For 13 crystals that contain silicon, the densities of states near the Fermi level were calculated with LDA (VWN) using FLEUR. The results are collected in the following table. The crystal structures used in these calculations had previously been relaxed with PBE. Mean atomic masses are included for reference. They follow from the formula and are not outputs of the calculations.

| crystal | DOS within 0.2 eV of the Fermi level (states/eV per atom) | mean atomic mass (u) |
|---|---|---|
| PtIrSi2 (P2_1/m) | 0.137 | 110.87 |
| PdPtSi2 (Pmc2_1) | 0.276 | 89.42 |
| NbWSiC (P4/mmm) | 0.605 | 79.21 |
| CoPtSi2 (Pmc2_1) | 0.244 | 77.55 |
| Pd2Si3 (P-3m1) | 0.479 | 59.42 |
| HfTiSi4 (Amm2) | 0.240 | 56.45 |
| Ni3Cu3Si2 (R-3m) | 0.411 | 52.86 |
| YNi2Si2 (I4/mmm) | 0.624 | 52.49 |
| AlCu4Si (P-6m2) | 0.284 | 51.54 |
| MoSi2 (I4/mmm) | 0.088 | 50.71 |
| Ni4Si3Ge (R3) | 0.357 | 48.96 |
| Co2NiSi3 (P-3m1) | 0.474 | 43.47 |
| TiCoNiSi6 (P3m1) | 0.272 | 37.11 |

At the two ends of the range in density of states near the Fermi level are MoSi2, with 0.088 states/eV per atom, and YNi2Si2, with 0.624 states/eV per atom. The density of states near the Fermi level and the mean atomic mass do not appear to be related in any systematic way here. Among the crystals in the table, 3 contain platinum. Their mean density of states near the Fermi level is 0.219 states/eV per atom, while that of the rest is 0.383 states/eV per atom.